Listed below are the maximum atomic spin moment, Fermi velocity and degree of spin polarisation near the Fermi level of 8 crystals of three elements, each computed at the RPBE level with VASP 6.6.1. The geometries used here were taken from earlier relaxations with PBEsol.

| crystal | structure | max. spin moment of an atom (μB) | mean Fermi velocity (×10⁵ m/s) | degree of spin polarisation (%) |
|---|---|---|---|---|
| TiMnRh2 | Heusler | 3.75 | 3.78 | 17.8 |
| LuMnRh2 | Heusler | 3.76 | 3.25 | 43.2 |
| MnRh2Ge | Heusler | 3.68 | 3.95 | 13.1 |
| CoNiPd2 | Pmm2 | 1.95 | 2.98 | 73.6 |
| MnRh2Sn | Heusler | 3.78 | 4.29 | 11.4 |
| HfFe2W | P4/mmm | 1.15 | 3.24 | 61.8 |
| MnFe2Co | P4mm | 2.58 | 2.54 | 54.5 |
| NbCrSe2 | P-6m2 | 3.69 | 3.54 | 36.8 |

The highest degree of spin polarisation near the Fermi level in the set belonged to CoNiPd2, at 73.6 %, while MnRh2Sn had the lowest degree of spin polarisation near the Fermi level, at 11.4 %. On the whole, the degree of spin polarisation near the Fermi level and the Fermi velocity moved in opposite directions: crystals whose degree of spin polarisation near the Fermi level was higher mostly had a lower Fermi velocity. For CoNiPd2 and MnFe2Co, the relation was reversed: CoNiPd2 had the higher degree of spin polarisation near the Fermi level (73.6 %, compared with 54.5 %), yet its Fermi velocity (2.98 ×10⁵ m/s) was higher than that of MnFe2Co (2.54 ×10⁵ m/s). For the 4 crystals that contain rhodium, the degree of spin polarisation near the Fermi level averaged 21.4 %. The other crystals averaged 56.7 %.